## Computed band gaps of crystals that contain aluminium

The band gaps given here for 12 crystals that contain aluminium came from HSEsol calculations run in VASP. Relaxed structures were taken from prior PBE calculations. The mean atomic mass in the table was not a result of the calculations but followed from the formula.

```
crystal	mean atomic mass (u)	band gap (eV)
Al2Ga3Sb5 (R3m)	87.2	0.7
AlIn3As4 (P-43m)	83.9	0.7
AlGa2InSbAs3 (Cm)	78.5	0.8
YAlBi2O6 (P4/mmm)	63.0	0.7
Y2AlInN4 (I-4m2)	47.0	2.6
Al5As3P2 (R3m)	42.2	2.0
ScAlInN3 (Cc)	38.1	3.4
AlGa2N3 (P-3m1)	34.7	2.7
AlBP2 (P-4m2)	24.9	1.3
AlF3 (ReO3 type)	21.0	9.7
Al4C3 (R-3m)	20.6	2.1
AlPO4 (C222_1)	20.3	7.3
```

Although Al4C3 and AlPO4 were close in mean atomic mass, at 20.6 u and 20.3 u, their band gaps of 2.1 eV and 7.3 eV were clearly apart. A higher mean atomic mass tended to go with a smaller band gap in this table.

Y2AlInN4 and AlBP2 did not fit this. The mean atomic mass of Y2AlInN4 was higher (47.0 u against 24.9 u), but its band gap, 2.6 eV, was larger than the 1.3 eV of AlBP2. Likewise, ScAlInN3 had a higher mean atomic mass than Al4C3, 38.1 u compared with 20.6 u. Its band gap, at 3.4 eV, was nevertheless larger than the 2.1 eV recorded for Al4C3.